For this table I ran VASP 6.6.1 with PBE+D4 on 8 crystals of space group P3m1 and took their density and minimum direct gap from the output.

```json
[
  {"crystal": "Al2AsP", "density (g/cm³)": 3.1, "minimum direct gap (eV)": 2.2},
  {"crystal": "AlBN2", "density (g/cm³)": 3.3, "minimum direct gap (eV)": 5.0},
  {"crystal": "Zn2BrCl3", "density (g/cm³)": 3.9, "minimum direct gap (eV)": 3.2},
  {"crystal": "AlBiS3", "density (g/cm³)": 4.7, "minimum direct gap (eV)": 1.6},
  {"crystal": "AlGa2As3", "density (g/cm³)": 4.8, "minimum direct gap (eV)": 0.8},
  {"crystal": "Ga2AsP", "density (g/cm³)": 4.8, "minimum direct gap (eV)": 1.0},
  {"crystal": "AlIn2Sb3", "density (g/cm³)": 5.2, "minimum direct gap (eV)": 0.1},
  {"crystal": "Ga3InN4", "density (g/cm³)": 6.3, "minimum direct gap (eV)": 0.7}
]
```

Where the minimum direct gap is larger, the density is mostly lower. An exception I noticed is AlBN2: its minimum direct gap of 5.0 eV is above the 2.2 eV of Al2AsP, but its density, 3.3 g/cm³, is higher than the 3.1 g/cm³ I get for Al2AsP. I get the highest density for Ga3InN4 (6.3 g/cm³) and the lowest density for Al2AsP (3.1 g/cm³). If I take only the 3 crystals that contain gallium, the density averages 5.3 g/cm³. The others average 4.0 g/cm³.